## Crystals of space group P6_3/mmc: density, Young's modulus, elastic constant C12 and elastic constant C13

Below are density, Young's modulus, elastic constant C12 and elastic constant C13 for 14 crystals of space group P6_3/mmc, as obtained from calculations with PET-OMat-S in UPET.

| crystal | density (g/cm³) | Young's modulus (GPa) | C12 (GPa) | C13 (GPa) |
|---|---|---|---|---|
| Ti2AlN | 4.28 | 259 | 63.54 | 86.6 |
| Ti4CrN3 | 5.32 | 250 | 129.40 | 131.3 |
| Cr2AlN | 5.45 | 168 | 20.62 | 150.4 |
| Nb2Al3Ni | 6.00 | 261 | 61.97 | 91.5 |
| VCrN2 | 6.47 | 580 | 109.08 | 158.7 |
| LiScTa | 6.95 | 75 | 47.39 | 40.6 |
| Ti2TaCrC2 | 7.84 | 281 | 154.58 | 146.0 |
| Zr2TaC | 9.04 | 145 | 130.72 | 80.6 |
| ScWC2 | 9.38 | 384 | 98.51 | 135.8 |
| Ni2Mo | 9.71 | 273 | 161.31 | 156.6 |
| PrCdAu | 10.13 | 54 | 75.86 | 39.3 |
| CeIrAs | 10.97 | 54 | 187.01 | 74.6 |
| TiRe2 | 14.20 | 145 | 227.42 | 200.8 |
| TaN | 14.81 | 518 | 203.74 | 190.9 |

Young's modulus and elastic constant C13 tend to move together here. Crystals with a higher Young's modulus mostly show a higher elastic constant C13. The tendency does not hold for ScWC2 compared with TiRe2. With Young's modulus values of 384 GPa and 145 GPa, their elastic constants C13 are 135.8 GPa and 200.8 GPa, so the elastic constant C13 of ScWC2 is lower. Likewise, Nb2Al3Ni has a higher Young's modulus than Cr2AlN (261 GPa against 168 GPa) and yet an elastic constant C13 that is lower (91.5 GPa against 150.4 GPa). Of the crystals listed, 5 contain nitrogen. Their mean Young's modulus is 355 GPa, against 186 GPa for the others.